### Calculated static permittivity, bulk modulus and minimum optical phonon frequency for crystals of three elements

Here are 6 crystals of three elements together with their static permittivity, bulk modulus and minimum optical phonon frequency. These values are calculated, not measured: the method is PBEsol, and the program is Quantum ESPRESSO.

\begin{tabular}{lrrr}
\hline
crystal & static relative permittivity & bulk modulus (GPa) & min. optical phonon at Γ (cm⁻¹) \\
\hline
B3PN2 (I-4m2) & 9.68 & 275 & 349.9 \\
CaCO3 (R-3c) & 8.80 & 81 & 99.2 \\
LiMgP (half-Heusler) & 11.58 & 56 & 306.1 \\
CsKS (half-Heusler) & 7.23 & 18 & 90.1 \\
CsLiTe (P4/nmm) & 8.85 & 17 & 48.4 \\
Cs2IBr (P4/mmm) & 8.20 & 11 & 20.7 \\
\hline
\end{tabular}

The minimum optical phonon frequency ranges from 20.7 cm⁻¹ for Cs2IBr up to 349.9 cm⁻¹ for B3PN2. Now compare minimum optical phonon frequency with bulk modulus. On the whole, the crystals with a higher minimum optical phonon frequency are also the ones whose bulk modulus is higher. An exception appears with LiMgP and CaCO3. Although LiMgP has the higher minimum optical phonon frequency (306.1 cm⁻¹ against 99.2 cm⁻¹), its bulk modulus of 56 GPa is lower than the 81 GPa of CaCO3. Among the crystals, 3 contain caesium. Their minimum optical phonon frequency averages 53.1 cm⁻¹, and that of the other crystals averages 251.7 cm⁻¹.